The values of change in volume per atom, distance to the site's neighbours and substitution energy in this table are calculated, not measured. They come from r2SCAN runs in the unnamed code for 14 point defects in crystals that contain nickel.

| crystal | crystal structure | defect | change in volume (%) | mean distance to neighbours (Å) | substitution energy (eV) |
|---|---|---|---|---|---|
| InNi | CsCl type | Al-doped, cell of 32 atoms | −1.234 | 2.562 | −0.775 |
| NbNiSi | half-Heusler | Fe-doped, cell of 24 atoms | −0.252 | 2.414 | −0.696 |
| Ta2Ni3 | P4/nmm | Hf-doped, cell of 40 atoms | 0.516 | 2.640 | −0.369 |
| NbAl2Ni | I-4m2 | Ga-doped, cell of 36 atoms | −0.050 | 2.747 | 0.105 |
| FeNi3 | Cu3Au type | Mn-doped, cell of 32 atoms | 1.081 | 2.526 | 0.182 |
| Ni8Ge | I4/mmm | Cu-doped, cell of 27 atoms | 0.318 | 2.486 | 0.245 |
| NbAl5Ni2 | I4/mmm | Co-doped, cell of 32 atoms | −0.237 | 2.556 | 0.253 |
| NiPdGe | P4/nmm | As-doped, cell of 24 atoms | 0.516 | 2.512 | 0.396 |
| CaAl2Ni3 | P6/mmm | Sr-doped, cell of 36 atoms | 0.976 | 3.201 | 0.551 |
| Co4NiSi10 | R-3m | Ge-doped, cell of 45 atoms | 0.505 | 2.343 | 0.688 |
| NiSi | P2_13 | In-doped, cell of 32 atoms | 2.472 | 2.564 | 0.841 |
| CoNi3Si4 | R3 | Ge-doped, cell of 32 atoms | 0.868 | 2.580 | 0.867 |
| Co5NiS8 | F-43m | Au-doped, cell of 56 atoms | 1.477 | 2.351 | 1.271 |
| NiB | Cmcm | Ag-doped, cell of 24 atoms | 4.124 | 2.298 | 3.284 |

The change in volume per atom and the substitution energy tend to rise together. Some crystals do not follow this. Compare Mn-doped FeNi3 with Ge-doped Co4NiSi10. The change in volume per atom of Mn-doped FeNi3 is larger, at 1.081 % versus 0.505 %. Its substitution energy, at 0.182 eV versus 0.688 eV, is lower all the same. The substitution energy is highest for Ag-doped NiB, with 3.284 eV. It is lowest for Al-doped InNi, with −0.775 eV.

The defects are neutral. Their energies are for atoms exchanged with the pure elements.